## Computed elastic constant C33, density of states near the Fermi level and Debye temperature for crystals that contain tungsten

Here are the elastic constant C33, density of states near the Fermi level and Debye temperature of 9 crystals that contain tungsten. None of these values is taken from experiment: each comes from my own PBEsol calculation in the unnamed plane-wave code.

```
crystal,structure,C33 (GPa),DOS within 0.2 eV of the Fermi level (states/eV per atom),elastic Debye temperature (K)
TiWO4,I-4m2,251.40,0.3,577.1
TaWMoC2,R3m,486.00,0.5,473.1
AlWMo2,P4_2/mmc,498.89,0.4,471.1
NbWMo2,P4/mmm,475.98,0.5,413.3
Al5RhW2,P4/mmm,269.73,0.6,405.4
TiNbAlW,P4mm,230.07,0.6,381.7
Al5PtW2,P4/mmm,266.32,0.5,369.5
TiWGe,P-62m,260.31,0.9,342.1
TaVW2,P4/mmm,399.30,0.7,305.4
```

I find the highest density of states near the Fermi level for TiWGe (0.9 states/eV per atom) and the lowest for TiWO4 (0.3 states/eV per atom). In most cases, the crystal with the higher density of states near the Fermi level has the lower Debye temperature. The tendency does not hold for Al5RhW2 and Al5PtW2: although the density of states near the Fermi level of Al5RhW2 (0.6 states/eV per atom) is higher than that of Al5PtW2 (0.5 states/eV per atom), the Debye temperature of Al5RhW2 (405.4 K) is higher than that of Al5PtW2 (369.5 K).